We computed work function and mean nearest-neighbour distance with PBEsol in GPAW for 11 films with (100) faces, and the table gives the results.

| crystal | crystal structure | film | work function (eV) | mean nearest-neighbour distance (Å) |
|---|---|---|---|---|
| Mg2Al10Cd3(100) | – | 7 Å, Mg at the surface | 3.7 | 2.796 |
| Li2CdAg(100) | F-43m | 9.2 Å | 3.8 | 2.743 |
| NaAlGa3(100) | – | 8 Å, Al at the surface | 3.9 | 2.699 |
| NbAl3(100) | I4/mmm | 3.8 Å | 4.2 | 2.640 |
| Al2Ga13W6(100) | – | 14 Å, Al at the surface | 4.6 | 2.635 |
| Hf2Si3Ge(100) | C2 | 8.8 Å | 4.1 | 2.608 |
| Ti2Ga3Si3(100) | – | 8 Å, Si at the surface | 4.5 | 2.606 |
| NbSiAs(100) | P4/nmm | 6.9 Å | 4.5 | 2.558 |
| Cu2Pt(100) | I4/mmm | 6.9 Å | 4.7 | 2.477 |
| Mn2As(100) | P4/nmm | 3.6 Å | 4.2 | 2.439 |
| Si3Ge2C(100) | Imm2 | 7.2 Å | 4.8 | 2.028 |

For the work function, the extremes are Si3Ge2C(100) (4.8 eV) and Mg2Al10Cd3(100) (3.7 eV). The work function and the mean nearest-neighbour distance tend to move in opposite directions: where the work function is larger, the mean nearest-neighbour distance is mostly smaller. Look at Al2Ga13W6(100) and Mn2As(100) to see that the rule is not strict: Al2Ga13W6(100) has a larger work function (4.6 eV against 4.2 eV), but a larger mean nearest-neighbour distance (2.635 Å against 2.439 Å).